Calculated band gaps of 12 crystals that contain oxygen. Method PBE0@PBE, program GPAW 26.7.0. Geometries come from a relaxation with r2SCAN. Mean atomic mass follows from the formula, not from the calculations.

```
crystal           structure  band gap (eV)  mean atomic mass (u)
Ca4Sb2O              I4/mmm           2.38                  60.0
ZrTeO          half-Heusler           2.54                  78.3
K3AuO                 Pm-3m           2.61                  66.1
Ta2O5                  Cmmm           4.65                  63.1
ZrSnO4                 Pmma           5.42                  45.7
SiGeO4              P-42_1m           5.86                  27.5
K3NbO8                I-42m           5.89                  28.2
SrZrO3     cubic perovskite           5.91                  45.4
ZrO2               P4_2/nmc           6.80                  41.1
Lu2Y3AlO9              P31m           6.85                  52.5
Zr3HfO8                Amm2           6.89                  48.3
Si3GeO8                  P1           7.74                  23.7
```

Mostly, a crystal with a larger band gap has a lower mean atomic mass. An exception is Zr3HfO8: its band gap is larger than that of SiGeO4 (6.89 eV against 5.86 eV), yet its mean atomic mass is higher (48.3 u against 27.5 u). Lu2Y3AlO9 and K3NbO8 are a further exception: Lu2Y3AlO9 has the larger band gap (6.85 eV against 5.89 eV), yet its mean atomic mass is higher (52.5 u against 28.2 u).